Density of states near the Fermi level and substitution energy of lead-doped crystals that contain antimony

The table below lists the density of states near the Fermi level and substitution energy of 14 lead-doped crystals that contain antimony, as calculated with r2SCAN in VASP 6.6.1.

```
crystal     crystal structure                      defect  DOS within 0.4 eV of the Fermi level (states/eV per atom)  substitution energy (eV)
Ga4SbAs2N                Pmm2  Pb-doped, cell of 32 atoms                                                       0.08                     0.114
Ga4Sb3P                 P-43m  Pb-doped, cell of 32 atoms                                                       0.10                     1.436
Ga2SbP                   P3m1  Pb-doped, cell of 36 atoms                                                       0.11                     1.247
AlGaInBSb4                 Cm  Pb-doped, cell of 32 atoms                                                       0.11                     0.993
In3Sb2P                  P3m1  Pb-doped, cell of 24 atoms                                                       0.12                     1.061
AlInSbP                  P3m1  Pb-doped, cell of 36 atoms                                                       0.13                     1.371
AgSbTe2                  R-3m  Pb-doped, cell of 28 atoms                                                       0.20                    -0.202
Cu2Sb                  P4/nmm  Pb-doped, cell of 24 atoms                                                       0.28                     0.414
GaInSb2                    Cm  Pb-doped, cell of 32 atoms                                                       0.38                    -0.020
PdSbS                   P2_13  Pb-doped, cell of 24 atoms                                                       0.38                     0.053
AuSb2                    Pa-3  Pb-doped, cell of 24 atoms                                                       0.41                     0.012
MgNi2Sb               Heusler  Pb-doped, cell of 32 atoms                                                       0.44                     0.812
La5Sb3               P6_3/mcm  Pb-doped, cell of 32 atoms                                                       0.95                     1.202
La2Sb                  I4/mmm  Pb-doped, cell of 30 atoms                                                       1.08                     1.225
```

The values for density of states near the Fermi level and substitution energy appear unrelated in this table. Of the crystals in the table, Pb-doped La2Sb has the highest density of states near the Fermi level, at 1.08 states/eV per atom, and Pb-doped Ga4SbAs2N the lowest density of states near the Fermi level, at 0.08 states/eV per atom. If the crystals that contain phosphorus are taken separately, their 4 values of density of states near the Fermi level average 0.12 states/eV per atom, whereas the others average 0.43 states/eV per atom. Each defect is neutral, and its energy is for atoms exchanged with the pure elements.